Calculated with PBEsol in Quantum ESPRESSO: density of states near the Fermi level and Fermi velocity of 11 crystals of space group Pmmm. The formula alone gives the mean atomic mass. It is not an output of the calculations.

<table>
<tr><th>crystal</th><th>DOS within 0.2 eV of the Fermi level (states/eV per atom)</th><th>mean Fermi velocity (×10⁵ m/s)</th><th>mean atomic mass (u)</th></tr>
<tr><td>TiTaRe2</td><td>0.50</td><td>6.12</td><td>150</td></tr>
<tr><td>CoNi2Pt</td><td>1.18</td><td>2.66</td><td>93</td></tr>
<tr><td>FeNi2Pt</td><td>1.03</td><td>2.68</td><td>92</td></tr>
<tr><td>TaAlCoRu</td><td>0.65</td><td>3.18</td><td>92</td></tr>
<tr><td>FeNiPdRh</td><td>0.76</td><td>3.63</td><td>81</td></tr>
<tr><td>TiAl2W</td><td>0.52</td><td>4.15</td><td>71</td></tr>
<tr><td>Ni3Pd</td><td>1.63</td><td>2.25</td><td>71</td></tr>
<tr><td>TiNbGa2</td><td>0.52</td><td>4.63</td><td>70</td></tr>
<tr><td>ZrNbSi2</td><td>0.57</td><td>5.16</td><td>60</td></tr>
<tr><td>TiAl2Mo</td><td>0.56</td><td>3.98</td><td>49</td></tr>
<tr><td>Ti2AlCu</td><td>0.96</td><td>3.17</td><td>47</td></tr>
</table>

Crystals with a higher Fermi velocity mostly have a lower density of states near the Fermi level. The tendency does not always hold. For ZrNbSi2, the Fermi velocity is higher than for TiAl2W (5.16 ×10⁵ m/s against 4.15 ×10⁵ m/s), and still its density of states near the Fermi level is higher (0.57 states/eV per atom against 0.52 states/eV per atom). Mean Fermi velocity: 2.81 ×10⁵ m/s for the 4 crystals that contain nickel, 4.34 ×10⁵ m/s for the others.